**Crystals that contain platinum and their Fermi velocity and density of states near the Fermi level**

For 8 crystals that contain platinum, we calculated the Fermi velocity and density of states near the Fermi level with PBEsol as implemented in FLEUR. The calculations used structures that had previously been relaxed with r2SCAN. The column for mean atomic mass is derived from the formula, not from the calculations.

```
crystal	structure	mean Fermi velocity (×10⁵ m/s)	mean atomic mass (u)	DOS within 0.2 eV of the Fermi level (states/eV per atom)
AuPt3	Cmmm	3.8	195.6	1.21
AuPt	CsCl type	4.3	196.0	0.80
PtRu	WC type	3.6	148.1	1.39
HgPt3	Cu3Au type	3.8	196.5	1.02
PtIrWMo	Pmmm	4.8	166.8	0.61
Cu3Pt	C2/m	6.6	96.4	0.37
NiPtMo2	Pmm2	3.3	111.4	0.82
PtGeTeS	R3m	8.2	106.8	0.52
```

Crystals with a higher density of states near the Fermi level tend to have a lower Fermi velocity. The tendency does not hold for AuPt3 and NiPtMo2. Although AuPt3 has a higher density of states near the Fermi level, 1.21 states/eV per atom compared with 0.82 states/eV per atom, its Fermi velocity of 3.8 ×10⁵ m/s is higher than the 3.3 ×10⁵ m/s of NiPtMo2.